# A table of crystals of space group I4_1md that contain oxygen: lattice parameter c and transverse speed of sound

Here are 7 crystals of space group I4_1md that contain oxygen, each with its lattice parameter c and transverse speed of sound as calculated using PET-OMAD-S in UPET 0.3.1.

| crystal | c (Å) | transverse speed of sound (km/s) |
|---|---|---|
| GeSnO4 | 6.10 | 3.8 |
| WGeO4 | 6.17 | 3.3 |
| HfSnO4 | 6.43 | 3.0 |
| RuSiO4 | 5.81 | 4.8 |
| SnSiO4 | 5.91 | 4.1 |
| HfGeO4 | 6.15 | 3.5 |
| SiGeO4 | 5.57 | 5.5 |

Rank these crystals by transverse speed of sound and you get precisely their ranking by lattice parameter c, turned upside down. If the table is split in two, the 3 crystals that contain silicon average 4.8 km/s in transverse speed of sound, while the remaining ones average 3.4 km/s.